## Calculated band gap and mean nearest-neighbour distance of films that contain indium

The table that follows reports the band gap and mean nearest-neighbour distance of 9 films that contain indium, each calculated with PBEsol in the unnamed plane-wave code.

<table>
<tr><th>crystal</th><th>crystal structure</th><th>film</th><th>band gap (eV)</th><th>mean nearest-neighbour distance (Å)</th></tr>
<tr><td>In20Sb2As3P15(11-20)</td><td>–</td><td>10 Å, Sb at the surface</td><td>0.892</td><td>2.54</td></tr>
<tr><td>AlInSbAs(11-20)</td><td>P3m1</td><td>13.0 Å</td><td>0.780</td><td>2.54</td></tr>
<tr><td>Ba5In6Pb9(0001)</td><td>–</td><td>14 Å, In at the surface</td><td>0.000</td><td>3.36</td></tr>
<tr><td>Ga2In2AsN3(11-20)</td><td>R3m</td><td>3.5 Å</td><td>1.659</td><td>1.97</td></tr>
<tr><td>La2ScInO6(010)</td><td>P2_1/c</td><td>5.7 Å</td><td>2.980</td><td>2.09</td></tr>
<tr><td>Ga4InP5(11-20)</td><td>R3m</td><td>5.9 Å</td><td>0.381</td><td>2.36</td></tr>
<tr><td>Li2InSbSe4(100)</td><td>I-4m2</td><td>11.1 Å</td><td>0.000</td><td>2.66</td></tr>
<tr><td>In20As3P15N2(11-20)</td><td>–</td><td>10 Å, N at the surface</td><td>0.761</td><td>2.46</td></tr>
<tr><td>In4AsP3(11-20)</td><td>–</td><td>10 Å, As at the surface</td><td>0.935</td><td>2.54</td></tr>
</table>

There is a broad tendency for the band gap to be smaller in crystals whose mean nearest-neighbour distance is larger. Compare In20Sb2As3P15(11-20) with Ga4InP5(11-20). The mean nearest-neighbour distance is larger for In20Sb2As3P15(11-20) (2.54 Å against 2.36 Å), but the band gap of In20Sb2As3P15(11-20) is larger (0.892 eV against 0.381 eV).